Calculated Poisson's ratio and Debye temperature of crystals that contain oxygen

For 10 crystals that contain oxygen we tabulate the Poisson's ratio and Debye temperature. These are computed results, obtained with SevenNet-l3i5 using SevenNet. These results do not tell us which of the crystals can be made. Some of them exist only on paper.

| crystal | structure | Poisson's ratio | elastic Debye temperature (K) |
|---|---|---|---|
| Mg2Zn4CdSnO8 | P1 | 0.4060 | 281.43 |
| Ba3PbS2O10 | Cm | 0.3781 | 169.36 |
| IrWO5 | Amm2 | 0.3489 | 398.47 |
| Na2TaNbO6 | C2 | 0.3370 | 310.49 |
| Zr2GeSnO8 | Immm | 0.3029 | 563.86 |
| Ca2Hf4ZnSnO12 | Immm | 0.2915 | 466.65 |
| Mg2Sc3AlO8 | R-3m | 0.2860 | 669.70 |
| Li4ZrTiO6 | C2 | 0.2696 | 617.11 |
| LaAlO3 | cubic perovskite | 0.2580 | 623.85 |
| SrTi2PbO6 | Pmm2 | 0.2198 | 342.72 |

The highest Poisson's ratio in the table belongs to Mg2Zn4CdSnO8, at 0.4060, and the lowest to SrTi2PbO6, at 0.2198. There is a tendency, rather than a strict rule, for a higher Debye temperature to accompany a lower Poisson's ratio. One case running against this is Zr2GeSnO8, whose Debye temperature (563.86 K) exceeds that of SrTi2PbO6 (342.72 K) while its Poisson's ratio (0.3029) is higher than that of SrTi2PbO6 (0.2198).